The table below gathers 8 point defects in crystals that contain lutetium and gives their change in volume per atom and distance to the site's neighbours, all calculated with SevenNet-l3i5+D3(BJ) in SevenNet.

| crystal | crystal structure | defect | change in volume (%) | mean distance to neighbours (Å) |
|---|---|---|---|---|
| LaLuY2O6 | P3m1 | Mg-doped, cell of 40 atoms | -0.33 | 2.42 |
| LuVO4 | I4_1/amd | 12.5% P | 7.55 | 2.01 |
| LuScSi2O7 | C2 | P-doped, cell of 33 atoms | 2.48 | 2.14 |
| RbLuSe2 | R-3m | Sb-doped, cell of 28 atoms | 1.88 | 2.98 |
| LuScBr2O2 | P4mm | Te-doped, cell of 24 atoms | 0.87 | 3.26 |
| Lu2TaNbO8 | P2 | N-doped, cell of 24 atoms | 0.49 | 1.97 |
| LuSc2N3 | Immm | Sn-doped, cell of 30 atoms | -0.31 | 2.26 |
| LaLuSi2O7 | C2 | 25% Al | 1.48 | 1.76 |

The change in volume per atom and the distance to the site's neighbours show no clear connection in this table. The largest distance to the site's neighbours in the table belongs to Te-doped LuScBr2O2, at 3.26 Å, while LaLuSi2O7 with 25% Al sits at the other end with 1.76 Å.